# Volume per atom, longitudinal speed of sound, transverse speed of sound and bulk modulus for a set of crystals of four elements

The table lists the volume per atom, longitudinal speed of sound, transverse speed of sound and bulk modulus of 7 crystals of four elements, calculated with PBE in VASP.

| crystal | structure | volume per atom (Å³) | longitudinal speed of sound (km/s) | transverse speed of sound (km/s) | bulk modulus (GPa) |
|---|---|---|---|---|---|
| Ba2ZrSnO6 | P4/mmm | 14.923 | 6.4 | 3.722 | 143 |
| Sr2TiPbO6 | P4/mmm | 13.991 | 6.1 | 3.481 | 133 |
| GaCo4AuS8 | F-43m | 16.265 | 5.6 | 3.004 | 109 |
| Al2InSb2As | Cm | 29.687 | 4.4 | 2.471 | 49 |
| Li3LaBiP | P3m1 | 21.115 | 4.0 | 2.374 | 45 |
| Cd4TeSe2S | Cm | 30.377 | 3.5 | 1.661 | 43 |
| Rb2KScH6 | Fm-3m | 19.432 | 4.0 | 2.357 | 19 |

There is a tendency for the volume per atom to be smaller in crystals whose longitudinal speed of sound is higher. One exception is Al2InSb2As. Its longitudinal speed of sound is higher than that of Rb2KScH6 (4.4 km/s against 4.0 km/s), but its volume per atom, 29.687 Å³, is larger than that of Rb2KScH6, 19.432 Å³. Cd4TeSe2S has the largest volume per atom (30.377 Å³) and Sr2TiPbO6 the smallest (13.991 Å³).

The calculations say nothing about whether all of these crystals can be made, and some of them exist only on paper.